Mean nearest-neighbour distance and maximum zone-centre phonon frequency without LO shift across a set of crystals that contain sulfur

What follows is a table of 9 crystals that contain sulfur together with their mean nearest-neighbour distance and maximum zone-centre phonon frequency without LO shift. The values are not measured but calculated, using PBEsol as implemented in Quantum ESPRESSO.

| crystal | mean nearest-neighbour distance (Å) | max. phonon at Γ, no LO shift (cm⁻¹) |
|---|---|---|
| MoSnS4 (I-4) | 2.2731 | 433.6 |
| PdS (P4_2/mmc) | 2.3137 | 415.9 |
| NbCu3S4 (P-43m) | 2.3154 | 432.8 |
| ZrSO (P4/nmm) | 2.3560 | 568.4 |
| Zn2HgS3 (I-4m2) | 2.3604 | 311.0 |
| MgCd3Se2S2 (P3m1) | 2.5352 | 351.6 |
| Hg3Te2S (P3m1) | 2.6770 | 235.0 |
| KYS2 (R-3m) | 2.8386 | 269.1 |
| Rb2S (Pnma) | 3.2522 | 189.8 |

The maximum zone-centre phonon frequencies without LO shift range from 189.8 cm⁻¹ for Rb2S up to 568.4 cm⁻¹ for ZrSO. Comparing the maximum zone-centre phonon frequency without LO shift with the mean nearest-neighbour distance, one finds that a higher maximum zone-centre phonon frequency without LO shift goes with a smaller mean nearest-neighbour distance in most of the table. The tendency does not hold everywhere. Compared with PdS, ZrSO has the higher maximum zone-centre phonon frequency without LO shift (568.4 cm⁻¹ against 415.9 cm⁻¹) but a mean nearest-neighbour distance that is larger, 2.3560 Å against 2.3137 Å.